Results for crystals of two elements: density and volume per atom

Below are the calculated density and volume per atom of 9 crystals of two elements. The calculations used PBEsol as implemented in the unnamed code. The mean atomic mass is not a result of the calculations, but follows directly from the chemical formula.

```
crystal  structure  mean atomic mass (u)  density (g/cm³)  volume per atom (Å³)
Si3Sn           Pm                  50.7             3.63                23.239
AlGa            Pm                  48.4             4.80                16.738
Nb3Al5      P4/mmm                  51.7             5.34                16.066
AlIn            Pm                  70.9             5.54                21.246
Ag2F3         R-3c                  54.5             6.03                15.027
VO       NiAs type                  33.5             6.56                 8.472
MoP         P4/nmm                  63.5             7.78                13.548
Nb3Cu         Cmmm                  85.6             8.85                16.058
TiW7          Cmmm                 166.8            17.67                15.679
```

Of all the entries, TiW7 reaches the highest density and Si3Sn the lowest, with 17.67 g/cm³ and 3.63 g/cm³ respectively. There is a general tendency for a larger volume per atom to go with a lower density. The tendency does not hold for TiW7 and VO. Although the volume per atom of TiW7 is larger (15.679 Å³ compared with 8.472 Å³), its density of 17.67 g/cm³ is higher than the 6.56 g/cm³ of VO. The higher density of TiW7 compared with VO comes entirely from its heavier atoms. Its mean atomic mass is 166.8 u, while that of VO is 33.5 u, and this difference is large enough to offset the larger volume per atom of TiW7.